I calculated the minimum optical phonon frequency and mean nearest-neighbour distance of 6 crystals of space group P3m1 that contain nitrogen with PET-MAD-S 1.6. The program used was UPET. The results are collected in the table.

```
crystal  min. optical phonon at Γ (cm⁻¹)  mean nearest-neighbour distance (Å)
Nb2WCN2                           140.66                               2.2002
AlGa2N3                           127.44                               1.9174
TaRuN2                            102.25                               1.9750
GaAs3N4                           -34.80                               1.9275
TaW3CN3                            65.77                               2.1744
InCuNF                           -108.60                               2.0130
```

The table spans values of the minimum optical phonon frequency from -108.60 cm⁻¹ to 140.66 cm⁻¹. The top value is found for Nb2WCN2. The bottom value is found for InCuNF. In this table, the mean nearest-neighbour distance and the minimum optical phonon frequency are not clearly related.

Some frequencies in the table are given as negative numbers. These negative values represent imaginary frequencies. A structure with an imaginary frequency is not stable in this form.